### Calculated mean nearest-neighbour distances of crystals of the CsCl type that contain platinum

We calculate the mean nearest-neighbour distances of 8 crystals of the CsCl type that contain platinum with PBEsol, using Quantum ESPRESSO, and collect the results in the table below. We compute the mean atomic mass from the formula rather than from the simulations.

```
crystal  mean nearest-neighbour distance (Å)  mean atomic mass (u)
AuPt                                  2.7472                 196.0
NiPt                                  2.5466                 126.9
GaPt                                  2.6710                 132.4
PtSi                                  2.6346                 111.6
TiPt                                  2.7178                 121.5
AgPt                                  2.7353                 151.5
CuPt                                  2.5741                 129.3
HfPt                                  2.8491                 186.8
```

The table shows a tendency for the mean nearest-neighbour distance to increase with the mean atomic mass. A comparison of NiPt and PtSi runs against this tendency. NiPt has the higher mean atomic mass of the two (126.9 u against 111.6 u), while its mean nearest-neighbour distance (2.5466 Å) is smaller than that of PtSi (2.6346 Å). Along the series CuPt 2.5741 Å, AgPt 2.7353 Å, AuPt 2.7472 Å, where only one element moves down its group, the mean nearest-neighbour distance rises at each step.